Calculated surface energy, electron affinity and minimum direct gap for films with (11-20) faces that contain sulfur

The table covers 11 films with (11-20) faces that contain sulfur. For each one it lists the surface energy, electron affinity and minimum direct gap, as calculated in GPAW 26.7.0 with PBEsol.

\begin{tabular}{lrrrrr}
\hline
crystal & crystal structure & film & surface energy (J/m²) & electron affinity (eV) & minimum direct gap (eV) \\
\hline
NaBiSeS(11-20) & R3m & 4.1 Å & 0.31 & 2.8 & 2.33 \\
Pb3SeS2(11-20) & P-3m1 & 4.2 Å & 0.26 & 3.2 & 1.82 \\
Zn2TeS(11-20) & P3m1 & 8.1 Å & 0.22 & 3.5 & 1.99 \\
MgCdS2(11-20) & P3m1 & 6.1 Å & 0.52 & 3.7 & 2.56 \\
CdPbSeS(11-20) & R3m & 8.2 Å & 0.38 & 3.7 & 1.59 \\
Mg3Te2S(11-20) & P-3m1 & 8.0 Å & 0.52 & 3.8 & 1.18 \\
ScCuS2(11-20) & P3m1 & 5.6 Å & 0.81 & 4.1 & 1.07 \\
AlTlSeS(11-20) & R3m & 3.7 Å & 0.15 & 4.1 & 1.76 \\
Hg2TeS(11-20) & P3m1 & 8.8 Å & 0.10 & 4.5 & 0.90 \\
HgS(11-20) & wurtzite & 8.3 Å & 0.22 & 4.8 & 0.97 \\
InAgS2(11-20) & P3m1 & 8.2 Å & 0.22 & 4.8 & 0.88 \\
\hline
\end{tabular}

Here minimum direct gap and electron affinity tend to go in opposite directions: where the minimum direct gap is larger, the electron affinity is mostly smaller. MgCdS2(11-20) and Pb3SeS2(11-20) run against this: MgCdS2(11-20) has the larger minimum direct gap (2.56 eV against 1.82 eV), yet its electron affinity is larger (3.7 eV against 3.2 eV). It helps to group the crystals. Those that contain selenium, 4 in all, have a mean minimum direct gap of 1.88 eV, while the others come to 1.36 eV. The minimum direct gap runs from 0.88 eV for InAgS2(11-20) up to 2.56 eV for MgCdS2(11-20).